Minimum direct gap and ionisation energy of films that contain silicon from calculation

The following table summarizes the minimum direct gap and ionisation energy calculated for 11 films that contain silicon, where every calculation used LDA in the unnamed plane-wave code.

| crystal | crystal structure | film | minimum direct gap (eV) | ionisation energy (eV) |
|---|---|---|---|---|
| ZrSi3O8(100) | Cmmm | 8.9 Å | 1.952 | 7.028 |
| SiS2(110) | I-42d | 5.7 Å | 2.079 | 6.772 |
| SiGeN2O(100) | P2_1 | 14.3 Å | 3.247 | 7.023 |
| MgSiO3(11-20) | R-3 | 7.1 Å | 3.573 | 6.937 |
| Si2Ge3Sn(11-20) | P3m1 | 8.0 Å, H-capped | 1.090 | 4.639 |
| SiGe3(11-20) | R3m | 5.9 Å, H-capped | 1.393 | 4.724 |
| SnSiO4(010) | Cmmm | 9.6 Å | 1.537 | 7.260 |
| SiGe(110) | zinc blende | 3.9 Å, H-capped | 2.078 | 5.088 |
| Li2SiO3(110) | Cmc2_1 | 13.7 Å | 4.703 | 7.108 |
| Si3Ge2(001) | C2/m | 16.1 Å, H-capped | 0.856 | 4.762 |
| Mg4SiGe(101) | P4/mmm | 7.2 Å | 0.646 | 3.547 |

- Among the crystals in the table, Li2SiO3(110) has the largest minimum direct gap (4.703 eV), whereas Mg4SiGe(101) has the smallest (0.646 eV).
- Across the table, the minimum direct gap generally follows the ionisation energy: where the ionisation energy is higher, the minimum direct gap is usually larger too.
- This trend does not hold for every pair, however. Of SnSiO4(010) and MgSiO3(11-20), SnSiO4(010) has the higher ionisation energy (7.260 eV against 6.937 eV), yet its minimum direct gap (1.537 eV) is smaller than that of MgSiO3(11-20) (3.573 eV).